Density and volume per atom in crystals of four elements

Listed below are 19 crystals of four elements with their density and volume per atom, as computed with optB88-vdW in CP2K. The mean atomic mass is determined by the formula and requires no calculation.

```
crystal      structure  mean atomic mass (u)  density (g/cm³)  volume per atom (Å³)
TaNbCN              Cm                 74.97           11.021                 11.29
Hf6AlSiC4        P-6m2                 97.84           10.961                 14.82
WMoSi3Ge            Pm                 72.78            8.423                 14.35
HfMoPb2S4        P-6m2                102.14            7.330                 23.14
InAuBrCl          Amm2                106.79            6.869                 25.82
Hf2TiSiO8        I-4m2                 46.74            6.780                 11.45
Ge2BiAsTe5        P3m1                118.57            6.365                 30.93
NbCrAlC          P-6m2                 45.97            5.837                 13.08
NbMoSe2S2           Cm                 68.49            5.568                 20.42
MgGaInO4           R3m                 38.98            5.329                 12.15
MoSn2Se3S3          Cm                 74.05            5.017                 24.51
Zn5HgTeS5         P3m1                 67.95            4.982                 22.65
Ga3In3As4P2         Cm                 76.27            4.877                 25.97
CsPbI2Br          Pmmm                134.76            4.809                 46.53
Si2GeSnC2           Cm                 45.26            4.796                 15.67
AlGa3Sb3P          R3m                 79.05            4.721                 27.81
Zn2Cd2SeS3          Cm                 66.34            4.595                 23.98
GaBAsN           P-6m2                 42.37            4.212                 16.70
Li2TaNbS6           R3                 48.01            4.104                 19.43
```

- The largest and smallest values of the volume per atom are those of CsPbI2Br (46.53 Å³) and TaNbCN (11.29 Å³).
- Crystals with a larger volume per atom generally have a higher mean atomic mass as well.
- Although Zn2Cd2SeS3 has a larger volume per atom than Hf6AlSiC4 (23.98 Å³ and 14.82 Å³), its mean atomic mass of 66.34 u is lower than the 97.84 u of Hf6AlSiC4.
- The 4 crystals in the table that contain carbon differ in mean volume per atom from the others: 13.71 Å³ compared with 23.06 Å³.